# Calculated maximum zone-centre phonon frequency without LO shift and band gap of crystals that contain iodine

Below are the maximum zone-centre phonon frequency without LO shift and band gap of 11 crystals that contain iodine. These were computed, not measured. We used LDA as run in CP2K 2026.2. The mean atomic mass was not a result of the calculations. It followed from the formula.

```
crystal    structure  mean atomic mass (u)  max. phonon at Γ, no LO shift (cm⁻¹)  band gap (eV)
GaCuI4          C2/m                 106.8                                 179.4            0.0
Cr2SbIBr2       Pmm2                  85.4                                 270.0            0.0
GeBi2I2         R-3m                 148.9                                 151.9            0.0
PTeI            P3m1                  95.2                                 317.6            0.8
Bi2PICl2      Pmn2_1                 107.8                                 315.8            0.8
CsCdI2Br        Pmmm                 115.8                                 169.8            1.2
ZnPbI4          R-3m                 130.0                                 159.7            1.2
La2I3Br3        Amm2                 112.3                                 165.1            1.6
KBi4IO6       P6/mmm                  91.5                                 658.3            1.8
YBiI6             R3                 132.4                                 178.4            2.6
RbKIBr           R3m                  82.8                                 133.9            3.7
```

Compare GaCuI4 with YBiI6. Their maximum zone-centre phonon frequency without LO shift values were close, 179.4 cm⁻¹ and 178.4 cm⁻¹. Their band gap values, 0.0 eV and 2.6 eV, were clearly apart. We looked for a link between maximum zone-centre phonon frequency without LO shift and band gap. The table showed none that was clear.